This data set contains 6 crystals of space group P-3m1 that contain palladium. For each, VASP 6.6.1 with PBEsol provides the calculated elastic constant C33, basal-plane thermal expansion coefficient at 300 K, minimum optical phonon frequency and volume per atom.

| crystal | C33 (GPa) | basal-plane thermal expansion coefficient at 300 K (×10⁻⁶/K) | min. optical phonon at Γ (cm⁻¹) | volume per atom (Å³) |
|---|---|---|---|---|
| InAuPd2 | 279 | 24.3 | 67 | 16.70 |
| CuPdSb2 | 176 | 13.9 | 94 | 19.61 |
| In3Pd2 | 208 | 15.1 | 90 | 19.64 |
| K2PdC2 | 281 | 36.2 | 53 | 23.46 |
| Rb2PdC2 | 253 | 36.4 | 37 | 25.83 |
| Cs2PdC2 | 227 | 36.0 | 26 | 28.36 |

The table's highest minimum optical phonon frequency belongs to CuPdSb2 (94 cm⁻¹), its lowest to Cs2PdC2 (26 cm⁻¹). A larger volume per atom generally goes with a lower minimum optical phonon frequency in this table. The tendency does not hold for CuPdSb2 and InAuPd2. Although CuPdSb2 has a larger volume per atom (19.61 Å³, against 16.70 Å³ for InAuPd2), its minimum optical phonon frequency of 94 cm⁻¹ is higher than the 67 cm⁻¹ of InAuPd2. For the 3 crystals that contain carbon, the minimum optical phonon frequency averages 39 cm⁻¹, compared with 84 cm⁻¹ for the rest.